Computed maximum atomic spin moment and volume per atom for a set of crystals of the CsCl type

Listed below are 14 crystals of the CsCl type together with their maximum atomic spin moment and volume per atom, as calculated with PBEsol in CP2K 2026.2.

\begin{tabular}{lrr}
\hline
crystal & max. spin moment of an atom (μB) & volume per atom (Å³) \\
\hline
MgMn & 4.64 & 17.223 \\
MnPd & 4.26 & 14.611 \\
MnPt & 4.19 & 14.637 \\
MnAu & 4.15 & 15.925 \\
MnHg & 4.07 & 17.716 \\
FePd & 3.49 & 13.670 \\
FeRh & 3.20 & 13.163 \\
MnZn & 3.03 & 13.046 \\
CoCu & 1.50 & 11.028 \\
TaCo & 1.46 & 14.096 \\
TiCo & 0.95 & 12.742 \\
CoSn & 0.89 & 15.883 \\
GaFe & 0.85 & 11.749 \\
CoSi & 0.62 & 10.496 \\
\hline
\end{tabular}

In this set, no crystal exceeds MnHg in volume per atom (17.716 Å³), and none falls below CoSi (10.496 Å³). The volume per atom and the maximum atomic spin moment broadly go together: where the volume per atom is larger, the maximum atomic spin moment is usually larger as well. One exception is CoSn: its volume per atom of 15.883 Å³ is larger than that of FeRh (13.163 Å³), but its maximum atomic spin moment, 0.89 μB, is smaller than the 3.20 μB of FeRh. Compare MnAu and CoSn: the volume per atom is 15.925 Å³ and 15.883 Å³, nearly identical, whereas the maximum atomic spin moment is 4.15 μB and 0.89 μB. A useful split is between the 6 crystals that contain manganese and the others. The mean volume per atom is 15.526 Å³ for the former and 12.853 Å³ for the latter.